### On the Fermi velocity and density of states near the Fermi level of crystals of three elements

For 11 crystals of three elements, the Fermi velocity and density of states near the Fermi level were calculated in Quantum ESPRESSO with PW91, and the table collects the results. The structures had been relaxed beforehand with PBEsol. Unlike the other columns, the mean atomic mass was fixed by the formula alone.

| crystal | structure | mean Fermi velocity (×10⁵ m/s) | mean atomic mass (u) | DOS within 0.2 eV of the Fermi level (states/eV per atom) |
|---|---|---|---|---|
| MgScAg2 | Heusler | 5.2 | 71 | 0.67 |
| Nb2CN | P3m1 | 3.7 | 53 | 0.70 |
| Ti2SiGe | C2/m | 3.4 | 49 | 0.53 |
| ZnCuSe2 | R3m | 4.5 | 72 | 0.48 |
| InAuSb2 | P3m1 | 6.5 | 139 | 0.52 |
| Hg2AsCl | P3m1 | 6.7 | 128 | 0.28 |
| HgGeBi2 | P3m1 | 4.3 | 173 | 0.49 |
| CoPtO2 | R-3m | 6.7 | 72 | 0.15 |
| WMoN2 | P3m1 | 3.7 | 77 | 0.65 |
| HgSiBi2 | P3m1 | 4.5 | 162 | 0.52 |
| Hg2AsI | P3m1 | 6.6 | 151 | 0.31 |

A higher Fermi velocity tended to go with a lower density of states near the Fermi level. One exception was MgScAg2: its Fermi velocity was higher than that of HgGeBi2 (5.2 ×10⁵ m/s against 4.3 ×10⁵ m/s), yet its density of states near the Fermi level was higher (0.67 states/eV per atom against 0.49 states/eV per atom).